**Crystals of space group P3m1 that contain sulfur: Young's modulus and lattice parameter a**

For each of 10 crystals of space group P3m1 that contain sulfur the table gives Young's modulus and lattice parameter a from PBEsol calculations run in the unnamed code.

```
crystal,Young's modulus (GPa),a (Å)
Hg6Te3Se2S,35.98,4.44
Hg3TeS2,37.35,4.30
Cd6Te3Se2S,37.76,4.41
Hg3TeSeS,38.53,4.36
Mg2Cd4SeS5,47.09,4.11
MgZn5Te5S,52.82,4.24
ZnHgS2,60.42,3.95
Zn3CdSe2S2,68.53,3.96
Zn5HgSe2S4,74.25,3.90
Sn2PbSe2S,80.70,4.19
```

On the whole, the lattice parameter a is smaller for crystals whose Young's modulus is higher. The tendency fails for Sn2PbSe2S compared with ZnHgS2. Its Young's modulus is higher (80.70 GPa against 60.42 GPa), but its lattice parameter a is larger (4.19 Å against 3.95 Å). Mean Young's modulus: 40.49 GPa for the 5 crystals that contain tellurium, 66.20 GPa for the remaining ones.

Whether each of these crystals can actually be made is not settled by such calculations, and some are purely hypothetical.